Let me start with what is in the table: 7 crystals that contain sulfur and their minimum optical phonon frequency and Poisson's ratio, each value from a SevenNet calculation with SevenNet-l3i5.

| crystal | structure | min. optical phonon at Γ (cm⁻¹) | Poisson's ratio |
|---|---|---|---|
| Sn4Se7S | C2 | 23 | 0.307 |
| Y2Si2S7 | C2/m | -129 | 0.317 |
| Cd4Te3S | Pmm2 | 29 | 0.343 |
| AlInS3 | P6_3/mmc | -27 | 0.343 |
| Zn3CdSe2S2 | P3m1 | 34 | 0.344 |
| Cd7Te2Se2S3 | Imm2 | 24 | 0.358 |
| GaCuSO | P3m1 | 54 | 0.385 |

There's a trend here: go to a higher Poisson's ratio and the minimum optical phonon frequency tends to be higher too. Not every pair fits. With 0.317, Y2Si2S7 has a higher Poisson's ratio than Sn4Se7S (0.307), and still its minimum optical phonon frequency of -129 cm⁻¹ is lower than that of Sn4Se7S, 23 cm⁻¹. Quick point about the phonon table. Negative entries stand for imaginary frequencies, so any row with one belongs to a structure that isn't stable in this arrangement.